**Calculated density, mean nearest-neighbour distance and formation energy of crystals of three elements**

For 17 crystals of three elements, the density, mean nearest-neighbour distance and formation energy were calculated with SevenNet-0+D3(BJ), using SevenNet. The results are collected in the following table.

| crystal | density (g/cm³) | mean nearest-neighbour distance (Å) | formation energy (eV/atom) |
|---|---|---|---|
| ZnSnN2 (R3m) | 6.414 | 2.052 | -0.011 |
| Si6SnC7 (R3m) | 3.978 | 1.900 | -0.087 |
| Sc2InN3 (Immm) | 5.867 | 2.244 | -1.393 |
| AgHF2 (R-3m) | 4.351 | 1.473 | -1.262 |
| Sb2CO5 (Imm2) | 5.371 | 1.729 | -1.239 |
| NaTaS3 (R3c) | 4.719 | 2.373 | -1.042 |
| TiSiO4 (R-3m) | 1.895 | 1.697 | -2.825 |
| NaSbO3 (R-3) | 4.897 | 2.063 | -1.769 |
| TiSiO4 (F-43m) | 1.867 | 1.658 | -2.897 |
| BPO4 (I-4) | 2.765 | 1.481 | -2.365 |
| SiGe5N8 (F-43m) | 6.119 | 1.889 | -0.283 |
| ZrSiO4 (I4_1md) | 4.883 | 1.813 | -2.910 |
| LaLuO3 (P3m1) | 8.341 | 2.275 | -3.601 |
| MnSiN2 (P3m1) | 4.601 | 1.781 | -0.569 |
| BSbO4 (I-4) | 4.067 | 1.551 | -1.678 |
| In2SeS (P-3m1) | 5.054 | 2.598 | -0.546 |
| Hf2TiO6 (P-3m1) | 9.028 | 2.112 | -3.364 |

The formation energy ranged from -3.601 eV/atom for LaLuO3 to -0.011 eV/atom for ZnSnN2. Across these crystals, the mean nearest-neighbour distance did not follow the formation energy in any recognisable way. Splitting the table into the 9 crystals that contain oxygen and the rest gave mean values of the formation energy of -2.516 eV/atom and -0.649 eV/atom, respectively.